### Band gaps for a set of crystals of space group Cmmm

For 8 crystals of space group Cmmm, the band gaps were calculated with TPSS, using VASP, and are given below. All crystals were taken in structures that had already been relaxed with r2SCAN. Unlike the other columns, the mean atomic mass followed directly from the chemical formula.

| crystal | band gap (eV) | mean atomic mass (u) |
|---|---|---|
| SiGeO4 | 3.45 | 27.45 |
| MgZnO2 | 2.15 | 30.42 |
| WSO6 | 1.14 | 38.99 |
| Sr3Zr2SnO9 | 4.00 | 47.20 |
| Al6NiRh2Ru3 | 0.00 | 60.80 |
| Hf2TiNbN4 | 0.00 | 69.22 |
| Al6NiPt2Ru3 | 0.00 | 76.16 |
| Hf4CN3 | 0.00 | 96.00 |

- The 4 crystals that contain oxygen had a mean band gap of 2.69 eV, the others one of 0.00 eV.
- In most cases, a larger band gap went with a lower mean atomic mass.
- Sr3Zr2SnO9 and MgZnO2 went against this. With a band gap of 4.00 eV, Sr3Zr2SnO9 exceeded MgZnO2, at 2.15 eV, yet the mean atomic mass of Sr3Zr2SnO9 was 47.20 u and thus higher than the 30.42 u of MgZnO2.